# A comparison of elastic constant C33, Young's modulus, Grüneisen parameter and maximum zone-centre phonon frequency without LO shift for crystals that contain germanium

Using PET-OMAD-S in UPET 0.3.1, the elastic constant C33, Young's modulus, Grüneisen parameter and maximum zone-centre phonon frequency without LO shift were calculated for 8 crystals that contain germanium, and these values make up the table below.

| crystal | structure | C33 (GPa) | Young's modulus (GPa) | Grüneisen parameter at 300 K | max. phonon at Γ, no LO shift (cm⁻¹) |
|---|---|---|---|---|---|
| MgGeO3 | R-3 | 272.7 | 241.02 | 1.2 | 682.17 |
| MgCdGe2O6 | R3 | 232.8 | 190.70 | 1.3 | 674.99 |
| Si7Ge | R3m | 167.0 | 123.60 | 0.4 | 497.62 |
| Si5Ge | P3m1 | 165.1 | 122.74 | 0.3 | 494.71 |
| CaRh2Ge2 | I4/mmm | 161.3 | 136.05 | 1.6 | 263.22 |
| Si3Ge | P-4m2 | 128.2 | 120.60 | 0.4 | 482.60 |
| SiGe5 | I-4m2 | 107.2 | 104.51 | 0.7 | 382.23 |
| MgGeP2 | I-42d | 81.6 | 78.26 | 0.5 | 374.43 |

The two ends of the range of Young's modulus are MgGeO3, with the highest Young's modulus of 241.02 GPa, and MgGeP2, with the lowest Young's modulus of 78.26 GPa. The Young's modulus and the elastic constant C33 appear to be linked, since a higher Young's modulus generally comes with a higher elastic constant C33 in this set.

One exception can be seen when comparing CaRh2Ge2 with Si7Ge. Although CaRh2Ge2 has the higher Young's modulus (136.05 GPa against 123.60 GPa), its elastic constant C33 of 161.3 GPa is lower than that of Si7Ge, which is 167.0 GPa. The mean Young's modulus of the other crystals is 121.50 GPa, while the 3 that contain magnesium reach a mean of 169.99 GPa.